The table below lists the outward shift of the neighbours, maximum shift of a host atom, defect formation energy and density of states near the Fermi level of 7 point defects in crystals that contain vanadium. I calculate all values with r2SCAN in VASP.

| crystal | crystal structure | defect | mean outward shift of neighbours (Å) | max. shift of a host atom (Å) | defect formation energy (eV) | DOS within 0.4 eV of the Fermi level (states/eV per atom) |
|---|---|---|---|---|---|---|
| V3Si | Pm-3n | Si vacancy, cell of 31 atoms | 0.040 | 0.05 | 5.220 | 1.16 |
| V3Ir | Pm-3n | V vacancy, cell of 31 atoms | -0.022 | 0.11 | 3.393 | 0.77 |
| V2AlC | P6_3/mmc | Al-on-V antisite, cell of 32 atoms | 0.031 | 0.04 | 1.487 | 0.50 |
| NbVC2 | R-3m | Nb vacancy, cell of 27 atoms | 0.004 | 0.15 | 4.269 | 0.37 |
| TaVC2 | R-3m | V vacancy, cell of 27 atoms | 0.057 | 0.11 | 4.403 | 0.36 |
| Ta2VC3 | I4/mmm | Ta vacancy, cell of 29 atoms | 0.039 | 0.17 | 4.520 | 0.36 |
| VB2 | P6/mmm | B vacancy, cell of 23 atoms | -0.044 | 0.04 | 0.880 | 0.36 |

Sorting by maximum shift of a host atom does not bring the density of states near the Fermi level into any clear order in this set. The crystals that contain carbon (4 of them) have a mean density of states near the Fermi level of 0.40 states/eV per atom, the others one of 0.76 states/eV per atom. The defects are neutral, and their energies refer to atoms exchanged with the pure elements.